For 6 crystals of space group Cmm2, the formation energy and band gap given in the table were obtained from LDA calculations performed with VASP. The mean atomic mass requires no calculation, as it is fixed by the chemical formula.

```
crystal     formation energy (eV/atom)  band gap (eV)  mean atomic mass (u)
HfTa2NbO8                      -3.1789           0.00                 63.44
CaHfCo5Ni5                     -0.0764           0.00                 67.22
TaNbAgMo3                       0.0968           0.00                111.60
ZnIn2Se2S2                     -0.6315           0.95                 73.87
ZnGa2Se2S2                     -0.7073           1.31                 60.98
ZnAl2Se2S2                     -0.9464           2.03                 48.77
```

- Across the table, the band gap generally runs opposite to the mean atomic mass: where the mean atomic mass is higher, the band gap is usually smaller.
- This trend does not hold for every pair, however. Of ZnIn2Se2S2 and HfTa2NbO8, ZnIn2Se2S2 has the higher mean atomic mass (73.87 u against 63.44 u), yet its band gap (0.95 eV) is larger than that of HfTa2NbO8 (0.00 eV).
- The series ZnAl2Se2S2 2.03 eV, ZnGa2Se2S2 1.31 eV, ZnIn2Se2S2 0.95 eV shows a band gap that decreases with every step down the group of the changing element.
- The 3 crystals that contain selenium have a mean band gap of 1.43 eV, while the remaining ones average 0.00 eV.